**Data set: band gap and formation energy of crystals of space group Fmmm**

For 18 crystals of space group Fmmm, we report the band gap and formation energy as obtained from calculations with r2SCAN, run in GPAW. The mean atomic mass is included for reference and comes from the formula, not from the calculations.

| crystal | mean atomic mass (u) | band gap (eV) | formation energy (eV/atom) |
|---|---|---|---|
| Al2Cl3F3 | 27 | 3.122 | -2.562 |
| Ti4Si3Ge | 44 | 0.000 | -0.505 |
| HfSiO4 | 45 | 4.800 | -3.104 |
| HfSiGe2Sn4O16 | 45 | 2.118 | -2.130 |
| Rb2Ni3S4 | 53 | 1.032 | -0.895 |
| W2MoSi6 | 70 | 0.000 | -0.356 |
| GaInTeS | 86 | 0.194 | -0.339 |
| Cs2Pd2PtS4 | 89 | 1.499 | -0.915 |
| Cs2PtSn2S4 | 92 | 0.000 | -0.666 |
| Rb2Pt3S4 | 98 | 1.619 | -0.877 |
| Cs2Pd3Se4 | 100 | 1.230 | -0.864 |
| Cs2Pb2Br3Cl3 | 103 | 2.049 | -1.683 |
| In2TeSe | 109 | 0.147 | -0.458 |
| MgSnPb | 117 | 0.000 | 0.012 |
| Rb2Pt3Se4 | 119 | 1.271 | -0.805 |
| Cs2PdPt2Se4 | 120 | 1.006 | -0.856 |
| AgSnPb | 145 | 0.000 | 0.082 |
| CdSnPb | 146 | 0.000 | 0.116 |

Across the table, crystals with a larger band gap tend to have a lower formation energy, although the trend is not strict. An example that runs the other way is GaInTeS, whose band gap of 0.194 eV is larger than the 0.000 eV of Cs2PtSn2S4, while its formation energy, -0.339 eV/atom, is higher than the -0.666 eV/atom found for Cs2PtSn2S4.